**Ionisation energy, band gap, mean nearest-neighbour distance and electron affinity results for films with (11-20) faces that contain selenium**

This record gives calculated ionisation energy, band gap, mean nearest-neighbour distance and electron affinity for 14 films with (11-20) faces that contain selenium. The calculations were run in VASP with r2SCAN.

| crystal | crystal structure | film | ionisation energy (eV) | band gap (eV) | mean nearest-neighbour distance (Å) | electron affinity (eV) |
|---|---|---|---|---|---|---|
| Zn2BeSeS2(11-20) | P3m1 | 7.5 Å | 6.2 | 3.195 | 2.1982 | 3.008 |
| InAgSe2(11-20) | R-3m | 3.9 Å | 6.2 | 2.743 | 2.4781 | 3.457 |
| MgZn2Se3(11-20) | P3m1 | 6.1 Å | 6.0 | 2.705 | 2.4215 | 3.318 |
| ZnHgSeS(11-20) | P3m1 | 4.1 Å | 6.2 | 2.423 | 2.3378 | 3.779 |
| Zn2CdSeS2(11-20) | P3m1 | 7.9 Å | 6.1 | 2.359 | 2.3482 | 3.774 |
| MgSnPbSe3(11-20) | P3m1 | 4.1 Å | 5.3 | 2.240 | 2.6807 | 3.014 |
| ZnCdSe2(11-20) | R3m | 6.2 Å | 5.9 | 2.084 | 2.4604 | 3.833 |
| ZnCd2TeSe2(11-20) | P3m1 | 8.8 Å | 5.8 | 1.835 | 2.5444 | 3.979 |
| MgHgSe2(11-20) | R3m | 8.6 Å | 6.1 | 1.752 | 2.5524 | 4.327 |
| Pb2SeS(11-20) | R-3m | 8.6 Å | 4.8 | 1.507 | 2.7699 | 3.258 |
| ZnHgSe2(11-20) | R3m | 6.2 Å | 5.8 | 1.496 | 2.4647 | 4.270 |
| SnPb2Te2Se(11-20) | P-3m1 | 8.9 Å | 4.7 | 0.952 | 2.9170 | 3.711 |
| Ge4SnTe4Se(11-20) | R3m | 8.4 Å | 4.9 | 0.889 | 2.7324 | 4.060 |
| Cd2SeS(11-20) | R-3m | 7.8 Å | 5.3 | 0.541 | 2.5886 | 4.787 |

- Of all entries, SnPb2Te2Se(11-20) had the largest mean nearest-neighbour distance (2.9170 Å) and Zn2BeSeS2(11-20) the smallest (2.1982 Å).
- As a rule, where the ionisation energy was higher, the mean nearest-neighbour distance was smaller.
- InAgSe2(11-20) and MgZn2Se3(11-20) went against this trend. InAgSe2(11-20) had the higher ionisation energy of the two (6.2 eV against 6.0 eV), yet its mean nearest-neighbour distance was larger: 2.4781 Å against 2.4215 Å.
- Comparing MgHgSe2(11-20) with ZnHgSe2(11-20) gave one more exception. For MgHgSe2(11-20), the ionisation energy was higher (6.1 eV as opposed to 5.8 eV), whereas the mean nearest-neighbour distance was larger (2.5524 Å as opposed to 2.4647 Å).